Band gap, ionisation energy and electron affinity across films that contain silicon

This table holds calculated values of the band gap, ionisation energy and electron affinity for 17 films that contain silicon. The calculations were done in VASP 6.6.1 at the LDA level. The crystal structures used here had been relaxed beforehand with PBEsol.

```json
[
  {"crystal": "SnSiO4(010)", "crystal structure": "Cmmm", "film": "9.7 Å", "band gap (eV)": 1.31, "ionisation energy (eV)": 7.31, "electron affinity (eV)": 5.993},
  {"crystal": "Si3SO5(110)", "crystal structure": "–", "film": "11 Å, S at the surface", "band gap (eV)": 2.84, "ionisation energy (eV)": 7.22, "electron affinity (eV)": 4.381},
  {"crystal": "SiO2(100)", "crystal structure": "Pna2_1", "film": "10.2 Å", "band gap (eV)": 2.25, "ionisation energy (eV)": 7.20, "electron affinity (eV)": 4.948},
  {"crystal": "HfSiO4(010)", "crystal structure": "Cmmm", "film": "9.8 Å", "band gap (eV)": 0.92, "ionisation energy (eV)": 7.12, "electron affinity (eV)": 6.200},
  {"crystal": "SiS2(110)", "crystal structure": "I-42d", "film": "9.7 Å", "band gap (eV)": 2.35, "ionisation energy (eV)": 6.87, "electron affinity (eV)": 4.513},
  {"crystal": "Si2N2O(010)", "crystal structure": "Cmc2_1", "film": "5.5 Å", "band gap (eV)": 2.57, "ionisation energy (eV)": 6.65, "electron affinity (eV)": 4.075},
  {"crystal": "Th5Si5Se4O16(110)", "crystal structure": "–", "film": "13 Å, Se at the surface", "band gap (eV)": 1.50, "ionisation energy (eV)": 5.66, "electron affinity (eV)": 4.159},
  {"crystal": "Si2GeSn(11-20)", "crystal structure": "P3m1", "film": "4.0 Å, H-capped", "band gap (eV)": 2.42, "ionisation energy (eV)": 5.57, "electron affinity (eV)": 3.147},
  {"crystal": "Si3GeC2(100)", "crystal structure": "Imm2", "film": "9.6 Å", "band gap (eV)": 0.56, "ionisation energy (eV)": 5.50, "electron affinity (eV)": 4.944},
  {"crystal": "SiGe3(10-11)", "crystal structure": "R-3m", "film": "3.4 Å, H-capped", "band gap (eV)": 1.98, "ionisation energy (eV)": 5.27, "electron affinity (eV)": 3.297},
  {"crystal": "SiGe2Sn(11-20)", "crystal structure": "R3m", "film": "4.1 Å, H-capped", "band gap (eV)": 1.77, "ionisation energy (eV)": 5.09, "electron affinity (eV)": 3.322},
  {"crystal": "Si5Ge(100)", "crystal structure": "Imm2", "film": "5.8 Å, H-capped", "band gap (eV)": 1.36, "ionisation energy (eV)": 4.93, "electron affinity (eV)": 3.572},
  {"crystal": "Si2Ge(100)", "crystal structure": "C2/m", "film": "17.5 Å, H-capped", "band gap (eV)": 0.67, "ionisation energy (eV)": 4.63, "electron affinity (eV)": 3.957},
  {"crystal": "SiGe(110)", "crystal structure": "zinc blende", "film": "9.8 Å, H-capped", "band gap (eV)": 0.98, "ionisation energy (eV)": 4.62, "electron affinity (eV)": 3.635},
  {"crystal": "BaTlSiH(11-20)", "crystal structure": "P3m1", "film": "9.0 Å", "band gap (eV)": 0.40, "ionisation energy (eV)": 3.95, "electron affinity (eV)": 3.549},
  {"crystal": "ZrSiC2(11-20)", "crystal structure": "R3m", "film": "6.6 Å", "band gap (eV)": 0.71, "ionisation energy (eV)": 3.91, "electron affinity (eV)": 3.194},
  {"crystal": "CaMgSi(001)", "crystal structure": "Pnma", "film": "8.2 Å", "band gap (eV)": 0.18, "ionisation energy (eV)": 2.86, "electron affinity (eV)": 2.682}
]
```

The highest ionisation energy in the table belongs to SnSiO4(010) (7.31 eV). The lowest ionisation energy belongs to CaMgSi(001) (2.86 eV). Crystals with a larger electron affinity mostly have a higher ionisation energy as well, although this is a tendency rather than a strict rule. Not every pair follows this. Although SiGe(110) has a larger electron affinity than Si2GeSn(11-20) (3.635 eV against 3.147 eV), its ionisation energy is lower (4.62 eV against 5.57 eV). If we separate out the 6 crystals that contain oxygen, their ionisation energy averages 6.86 eV. For the rest, the average is 4.84 eV.